## Calculated elastic constant C13 and formation energy of crystals of space group I4/mmm

The following table gives the elastic constant C13 and formation energy of 10 crystals of space group I4/mmm, as calculated in MACE with MACE-MPA-0.

| crystal | C13 (GPa) | formation energy (eV/atom) |
|---|---|---|
| Sc2SeO2 | 29.45 | −2.9846 |
| Y2Sc3N5 | 92.70 | −1.8110 |
| Sc4Sb2O | 55.01 | −1.4625 |
| Al2Ru | 113.15 | −0.6904 |
| KMn2As2 | 17.95 | −0.3467 |
| TaAs2 | 87.01 | −0.2436 |
| AlCu5Au2 | 127.70 | −0.1035 |
| Fe3Co2 | 169.80 | −0.0473 |
| Mn5Fe3 | 118.03 | 0.0115 |
| HoOs2Sn2 | 133.49 | 0.0338 |

The formation energy ranges from −2.9846 eV/atom for Sc2SeO2 to 0.0338 eV/atom for HoOs2Sn2. In most cases, a higher elastic constant C13 goes together with a higher formation energy. Comparing Y2Sc3N5 with KMn2As2 shows an exception. The elastic constant C13 of Y2Sc3N5 is higher (92.70 GPa against 17.95 GPa), while its formation energy is lower (−1.8110 eV/atom against −0.3467 eV/atom). The 3 crystals that contain scandium have a mean formation energy of −2.0860 eV/atom. For the others, the mean is −0.1980 eV/atom.